Minimum direct gaps of crystals of three elements, computed values

Listed here are 17 crystals of three elements together with their minimum direct gaps, which were computed with HSE06@PBE using GPAW 26.7.0. The geometries were taken from an earlier relaxation with PBE. Unlike the other columns, the mean atomic mass is derived from the formula rather than calculated.

```
crystal           mean atomic mass (u)  minimum direct gap (eV)
Si4GeSn (Imm2)                    50.6                      0.9
Ga2PCl (Pmn2_1)                   51.5                      0.9
Al3BiSb2 (I-4m2)                  88.9                      1.2
AlGa2As3 (I-4m2)                  65.2                      1.3
KSbS2 (R-3m)                      56.2                      2.0
W3SeO12 (Pmm2)                    51.4                      2.5
SrSnO3 (P4/mbm)                   50.9                      3.4
SrMgS2 (R-3m)                     44.0                      4.1
ZrGeO4 (P2_1/c)                   38.0                      4.1
TaNbO5 (Pm)                       50.6                      4.2
Ga2Ge2O7 (C2/c)                   36.1                      4.3
MgZnO2 (P4/nmm)                   30.4                      4.3
Si2GeN4 (I-42d)                   26.4                      4.8
CsAlH4 (I-4m2)                    27.3                      5.6
ZnAl2O4 (spinel)                  26.2                      5.7
GeCO4 (Cc)                        24.8                      5.8
MgWO4 (I4_1/amd)                  45.4                      6.3
```

There is a general tendency for the minimum direct gap to be smaller in crystals whose mean atomic mass is higher. The tendency does not hold for every pair. MgWO4 has the higher mean atomic mass (45.4 u against 30.4 u for MgZnO2), yet its minimum direct gap of 6.3 eV is larger than that of MgZnO2, at 4.3 eV. Although the mean atomic mass of Ga2PCl (51.5 u) is almost equal to that of SrSnO3 (50.9 u), their minimum direct gaps differ markedly, at 0.9 eV and 3.4 eV.